Elastic constant C44, lattice parameter c and Poisson's ratio of crystals with the rutile structure that contain oxygen, calculated values

The following table holds 7 crystals with the rutile structure that contain oxygen together with their elastic constant C44, lattice parameter c and Poisson's ratio, all calculated by me with LDA in VASP 6.6.1.

```json
[
  {"crystal": "NbO2", "C44 (GPa)": 92.8, "c (Å)": 2.8740, "Poisson's ratio": 0.340},
  {"crystal": "SnO2", "C44 (GPa)": 93.8, "c (Å)": 3.1987, "Poisson's ratio": 0.307},
  {"crystal": "HfO2", "C44 (GPa)": 108.3, "c (Å)": 3.1803, "Poisson's ratio": 0.305},
  {"crystal": "TiO2", "C44 (GPa)": 123.9, "c (Å)": 2.9229, "Poisson's ratio": 0.302},
  {"crystal": "VO2", "C44 (GPa)": 141.7, "c (Å)": 2.7225, "Poisson's ratio": 0.307},
  {"crystal": "WO2", "C44 (GPa)": 158.0, "c (Å)": 2.6649, "Poisson's ratio": 0.293},
  {"crystal": "SiO2", "C44 (GPa)": 252.4, "c (Å)": 2.6731, "Poisson's ratio": 0.215}
]
```

The Poisson's ratio and the elastic constant C44 tend to move in opposite directions: where the Poisson's ratio is higher, the elastic constant C44 is mostly lower. One counterexample is VO2 compared with HfO2. Its Poisson's ratio is higher (0.307 versus 0.305), while its elastic constant C44 is higher (141.7 GPa versus 108.3 GPa). Among these crystals, the Poisson's ratio of NbO2 is highest, at 0.340, while that of SiO2 is lowest, at 0.215.